**Calculated minimum direct gaps of crystals of space group Cm**

Using PBE0 in VASP, we obtained the minimum direct gaps of 10 crystals of space group Cm. The table shows them. Before these calculations, all structures had been relaxed with r2SCAN. The mean atomic mass is not a calculated result. It follows from the formula.

```
crystal	minimum direct gap (eV)	mean atomic mass (u)
AlIn5Sb6	1.13	111
AlIn5As6	1.30	88
AlIn5N6	1.63	57
AlIn5P6	2.36	66
Mg5Se2S3	4.64	38
HfTiO4	5.59	48
Sr4IBr7	5.83	86
Zr2TiGeO8	5.92	36
ZrHf2GeO8	6.32	54
ScAl3O6	7.08	22
```

For minimum direct gap, ScAl3O6 stands at the top with 7.08 eV. AlIn5Sb6 stands at the bottom with 1.13 eV. Crystals with a larger minimum direct gap tend to have a lower mean atomic mass. Sr4IBr7 and AlIn5N6 go against this trend. The minimum direct gap of Sr4IBr7 is larger (5.83 eV against 1.63 eV). Yet its mean atomic mass is higher: 86 u against 57 u. Another exception involves ZrHf2GeO8 and Mg5Se2S3. ZrHf2GeO8 has the larger minimum direct gap, with 6.32 eV compared with 4.64 eV for Mg5Se2S3. Even so, its mean atomic mass of 54 u is higher than the 38 u of Mg5Se2S3. The minimum direct gap of Sr4IBr7 (5.83 eV) is close to that of Zr2TiGeO8 (5.92 eV). The mean atomic mass, however, is 86 u for Sr4IBr7 and 36 u for Zr2TiGeO8.